We calculated work function and net spin moment per atom for 13 films with (110) faces. The method was r2SCAN, and the program was the unnamed code. The geometries used here were relaxed with PBEsol first.

| crystal | crystal structure | film | work function (eV) | net moment per atom (μB) |
|---|---|---|---|---|
| NdB6(110) | Pm-3m | 5.8 Å | 5.09 | 0.530 |
| NiPd(110) | P4/mmm | 9.4 Å | 4.88 | 0.630 |
| Ni3Pd(110) | – | 8 Å, Pd at the surface | 4.85 | 0.692 |
| Ni(110) | fcc | 18.4 Å | 4.29 | 0.728 |
| CoNiPd2(110) | Pmm2 | 8.5 Å | 4.92 | 0.875 |
| CoPd(110) | Pmmm | 8.5 Å | 4.91 | 1.139 |
| MnNi2Sn(110) | Heusler | 8.4 Å | 4.47 | 1.186 |
| LiMnPd2(110) | Heusler | 4.3 Å | 4.09 | 1.198 |
| FeCo2Ni3(110) | P4mm | 5.2 Å | 4.65 | 1.498 |
| FeNi(110) | P4/mmm | 7.0 Å | 4.63 | 1.833 |
| EuO(110) | rock salt | 5.3 Å | 2.30 | 3.500 |
| GdS(110) | rock salt | 3.9 Å | 3.15 | 3.950 |
| GdCd(110) | CsCl type | 5.3 Å | 3.43 | 4.044 |

As a tendency, a larger work function goes with a smaller net spin moment per atom. The tendency does not hold for FeCo2Ni3(110) and Ni(110). FeCo2Ni3(110) has a larger work function (4.65 eV vs. 4.29 eV). Its net spin moment per atom is nonetheless larger (1.498 μB vs. 0.728 μB). CoNiPd2(110) likewise runs against the tendency when compared with NiPd(110). The work function of CoNiPd2(110) is 4.92 eV, which is larger than the 4.88 eV of NiPd(110). Its net spin moment per atom, however, is 0.875 μB and thus larger than 0.630 μB. The 7 crystals that contain nickel have a mean work function of 4.67 eV. The others average 3.83 eV.